I used VASP with rev-vdW-DF2 to calculate the refractive index at 193 nm and extinction coefficient at 193 nm for 6 crystals that contain niobium. The table gives the values I obtained. Unlike the other columns, the mean atomic mass comes from the formula and not from the calculations.

```
crystal            refractive index at 193 nm  extinction coefficient at 193 nm  mean atomic mass (u)
Ti3NbAl12 (Im-3m)                        0.81                              3.17                    35
Ta3NbAl12 (Im-3m)                        1.34                              2.98                    60
NbGaF8 (Cmmm)                            1.54                              1.11                    31
ScNbF8 (Amm2)                            2.46                              1.06                    29
NbAlF8 (Amm2)                            2.11                              1.01                    27
NbInF8 (Amm2)                            1.88                              0.88                    36
```

I found the highest refractive index at 193 nm for ScNbF8, at 2.46, while the lowest belongs to Ti3NbAl12, at 0.81. Crystals with a higher refractive index at 193 nm mostly have a lower extinction coefficient at 193 nm, though this is a tendency and not a strict rule. An example that breaks the pattern is ScNbF8 compared with NbInF8. Its refractive index at 193 nm (2.46) is higher than that of NbInF8 (1.88), and still its extinction coefficient at 193 nm (1.06) is higher than the 0.88 of NbInF8.